Elastic constant C11 and Poisson's ratio for crystals that contain iron

We calculated the elastic constant C11 and Poisson's ratio of 16 crystals that contain iron. The method was EAM, and the program was LAMMPS 22 Jul 2025. The results are in the table.

| crystal | structure | C11 (GPa) | Poisson's ratio |
|---|---|---|---|
| FeNi4Pd | P-3m1 | 256.40 | 0.33 |
| FeCo | CsCl type | 221.90 | 0.34 |
| Fe4Co3Ni | I4/mmm | 302.05 | 0.34 |
| FeAg3 | Cu3Au type | 168.99 | 0.34 |
| FeCo2Ni | I4/mmm | 195.62 | 0.34 |
| Fe2CoPd | R3m | 240.10 | 0.35 |
| FeNi2Pt | R-3m | 257.07 | 0.36 |
| FeCoPd | P3m1 | 263.90 | 0.36 |
| Fe3Au | Cu3Au type | 156.15 | 0.36 |
| Fe2Co7Pt | P3m1 | 229.66 | 0.36 |
| Fe2CoPd | I4/mmm | 182.99 | 0.37 |
| Fe9Pd2Pt | P4/mmm | 171.50 | 0.37 |
| Fe8Ni3Pt | P-3m1 | 237.86 | 0.37 |
| FeNiPt | P3m1 | 272.29 | 0.37 |
| Fe5Cu3 | I4/mmm | 205.37 | 0.38 |
| FeNi2Pt | F-43m | 220.55 | 0.38 |

No clear pattern connected elastic constant C11 with Poisson's ratio among these crystals. The elastic constant C11 was highest for Fe4Co3Ni (302.05 GPa) and lowest for Fe3Au (156.15 GPa). The 7 crystals that contain nickel had a mean elastic constant C11 of 248.83 GPa. The others averaged 204.51 GPa.